The table lists the energy above the bulk, electron affinity and band gap of 11 sheets that contain tin. All values were calculated with PBE+D3(BJ) in VASP.

```
crystal            form  energy above the bulk (J/m²)  electron affinity (eV)  band gap (eV)
SnPbI4     single layer                         0.198                   3.744          2.190
HgSnSe2        4 layers                         0.513                   4.894          0.519
PtSnSe4        3 layers                         0.437                   4.918          0.371
ZnSnBr6        2 layers                         0.206                   5.133          1.934
SnPbI6         2 layers                         0.228                   5.335          0.738
Hf2SnS6        2 layers                         0.371                   5.496          1.026
GeSnS4         3 layers                         0.346                   5.579          0.852
TiSn3Se8       2 layers                         0.384                   5.782          0.160
ZrTi2SnS8  single layer                         0.408                   5.811          0.360
SnO2           2 layers                         0.337                   6.007          2.282
TiSnF8         2 layers                         0.287                   6.841          3.712
```

Crystals with a larger band gap mostly have a lower energy above the bulk. This is a tendency, not a strict rule. One exception is HgSnSe2 compared with TiSn3Se8: HgSnSe2 has the larger band gap of the two (0.519 eV against 0.160 eV), yet its energy above the bulk is higher (0.513 J/m² against 0.384 J/m²). The crystals that contain selenium number 3. A mean band gap of 0.350 eV is found for them, against 1.637 eV for the rest. The band gap ranges from 0.160 eV for TiSn3Se8 to 3.712 eV for TiSnF8.